Calculated ionisation energy, electron affinity and minimum direct gap of films that contain germanium

Here we look at 10 films that contain germanium. Their ionisation energy, electron affinity and minimum direct gap, given in the table, come from calculations with HSE06@PBE carried out in GPAW 26.7.0. Before these calculations, the structures were relaxed with PBEsol, a different method.

| crystal | crystal structure | film | ionisation energy (eV) | electron affinity (eV) | minimum direct gap (eV) |
|---|---|---|---|---|---|
| CaGeN2(110) | I-42d | 5.7 Å | 5.200 | 2.315 | 3.0 |
| Sr2Ca2SiGe(100) | Pmn2_1 | 9.8 Å | 3.058 | 2.472 | 0.6 |
| Si3Ge(11-20) | R3m | 7.8 Å, H-capped | 5.020 | 3.197 | 1.8 |
| SiGe4(100) | C2/m | 11.5 Å, H-capped | 4.914 | 3.328 | 1.7 |
| HfGeO4(100) | I-4m2 | 5.7 Å | 7.695 | 3.432 | 4.4 |
| Si2GeN4(001) | P2_1/m | 13.6 Å | 8.039 | 3.585 | 4.5 |
| GeSnSeS(110) | Pmc2_1 | 14.6 Å | 5.043 | 3.743 | 1.6 |
| GeTe(11-20) | R3m | 8.3 Å | 4.707 | 3.801 | 1.0 |
| Ge2N2O(010) | Cc | 5.4 Å | 7.807 | 3.899 | 4.1 |
| Zn2GeSn2O8(100) | C2/m | 10.4 Å | 8.615 | 5.011 | 3.8 |

If we order the crystals by ionisation energy, the minimum direct gap mostly increases along the list, so a higher ionisation energy tends to come with a larger minimum direct gap. One exception is Zn2GeSn2O8(100) compared with HfGeO4(100). Its ionisation energy of 8.615 eV exceeds the 7.695 eV of HfGeO4(100), while its minimum direct gap of 3.8 eV is smaller than the 4.4 eV of HfGeO4(100). The 3 crystals that contain oxygen have a mean minimum direct gap of 4.1 eV, while the others average 2.0 eV.